### Crystals of three elements: elastic constant C13 and minimum optical phonon frequency

This table gives elastic constant C13 and minimum optical phonon frequency for 13 crystals of three elements. They were computed in UPET 0.3.1 at the PET-MAD-S 1.6 level.

\begin{tabular}{lrr}
\hline
crystal & C13 (GPa) & min. optical phonon at Γ (cm⁻¹) \\
\hline
Pb2SbBr (P3m1) & 18 & 44.84 \\
Sr2PBr (R-3m) & 20 & 69.69 \\
MoSn3S8 (R-3m) & 22 & 47.54 \\
KYF4 (R-3m) & 30 & 91.97 \\
NaAgF2 (R-3m) & 52 & 82.33 \\
CuAu2Sn3 (P6\_3/mcm) & 60 & 29.72 \\
Al2CuAg (P3m1) & 69 & 75.02 \\
VZn2Al (P4/mmm) & 78 & 166.58 \\
Hf3TiC4 (P4/mmm) & 86 & 102.04 \\
Ti3AlGe2 (P6\_3/mmc) & 92 & 63.40 \\
Al2In5N7 (R-3m) & 92 & 60.93 \\
HfGe5N8 (R-3m) & 104 & 98.05 \\
W2Mo3N5 (P-6m2) & 202 & 44.76 \\
\hline
\end{tabular}

Within this table, the minimum optical phonon frequency does not follow the elastic constant C13 in any clear way. The elastic constant C13 is highest for W2Mo3N5 (202 GPa) and lowest for Pb2SbBr (18 GPa).